What follows is a table of density of states near the Fermi level and substitution energy for 20 point defects in crystals that contain lanthanum, computed with VASP 6.6.1 at the r2SCAN level.

```
crystal      crystal structure                      defect  DOS within 0.4 eV of the Fermi level (states/eV per atom)  substitution energy (eV)
La3GaO                   Pm-3m   N-doped, cell of 35 atoms                                                       0.61                     2.614
LaCuO3                    R-3c  Ag-doped, cell of 40 atoms                                                       0.24                     2.099
LaY3Se4                  Pm-3m  Zr-doped, cell of 32 atoms                                                       0.53                     1.722
LaAl6                   P4/nbm  Ba-doped, cell of 28 atoms                                                       0.27                     1.502
LaIrGe                  I4_1md  Pb-doped, cell of 30 atoms                                                       0.65                     1.439
La2Sb                   I4/mmm  Pb-doped, cell of 30 atoms                                                       1.08                     1.225
La3Pd4                     R-3  Ba-doped, cell of 28 atoms                                                       0.54                     0.922
LaPt3Si                   P4mm  Ga-doped, cell of 30 atoms                                                       0.46                     0.650
La5Sn3O                 I4/mcm   F-doped, cell of 36 atoms                                                       0.78                     0.616
LaRuSi                  P4/nmm  Sb-doped, cell of 24 atoms                                                       0.63                     0.277
LaSn3               Cu3Au type  Ce-doped, cell of 32 atoms                                                       0.66                     0.242
La2Al7Cu                  P4mm  Ag-doped, cell of 40 atoms                                                       0.34                     0.195
LaMgNi4                  F-43m  Cd-doped, cell of 24 atoms                                                       0.82                     0.160
LaAl2Ge2                 P-3m1  Cd-doped, cell of 30 atoms                                                       0.33                     0.096
La2MgZn3Al4              P-4m2  Sn-doped, cell of 30 atoms                                                       0.31                     0.090
LaCu2Si2                I4/mmm  Ge-doped, cell of 25 atoms                                                       0.27                     0.006
LaZn                 CsCl type  Al-doped, cell of 32 atoms                                                       0.92                    -0.087
La5Sb3                P6_3/mcm  As-doped, cell of 32 atoms                                                       0.92                    -0.164
ThLaPt4Si4                Cmmm  As-doped, cell of 30 atoms                                                       0.37                    -0.402
LaCu7O12                  Im-3  Pt-doped, cell of 40 atoms                                                       0.43                    -0.551
```

The substitution energy ranges from -0.551 eV for Pt-doped LaCu7O12 up to 2.614 eV for N-doped La3GaO. The densities of states near the Fermi level do not follow the substitution energies in any clear way across this set. Only neutral defects are included, and their energies are stated for atoms exchanged with the pure elements.